The table lists the density and volume per atom of 12 crystals of space group P-3m1 that contain selenium, calculated with PBE in the unnamed plane-wave code. Unlike the other columns, the mean atomic mass follows directly from the formula.

| crystal | mean atomic mass (u) | density (g/cm³) | volume per atom (Å³) |
|---|---|---|---|
| Mg7Se | 31.1 | 2.1 | 24.2 |
| Be2SeO2 | 25.8 | 2.9 | 14.6 |
| Na2Se3 | 56.6 | 3.3 | 28.5 |
| Mg5CdSe6 | 59.0 | 4.6 | 21.4 |
| Ge2Sb2Se | 93.6 | 5.1 | 30.4 |
| Sn3SeS2 | 83.2 | 5.3 | 25.9 |
| Ti3Sb2Se3 | 78.0 | 5.6 | 23.2 |
| Ge2SnSe3 | 83.5 | 5.7 | 24.3 |
| GeSn5Se6 | 95.0 | 5.9 | 26.8 |
| ZrWSe3 | 102.4 | 6.9 | 24.5 |
| SnPb5Se6 | 135.7 | 7.6 | 29.7 |
| Pb3TeSe2 | 151.2 | 7.9 | 31.8 |

The highest density belongs to Pb3TeSe2, at 7.9 g/cm³. The lowest density belongs to Mg7Se, at 2.1 g/cm³. A higher density mostly goes with a higher mean atomic mass in this table. One case against the trend: for Ti3Sb2Se3 the density is 5.6 g/cm³ and the mean atomic mass is 78.0 u, for Ge2Sb2Se the density is 5.1 g/cm³ and the mean atomic mass is 93.6 u. The higher density here comes with the lower mean atomic mass. Density is mean atomic mass over volume per atom. For Ge2Sb2Se the mass is larger, but the volume per atom is 30.4 Å³ against 23.2 Å³ for Ti3Sb2Se3, so Ge2Sb2Se comes out less dense.

Calculated volumes at PBE are usually a little above measured ones, so densities come out a little low.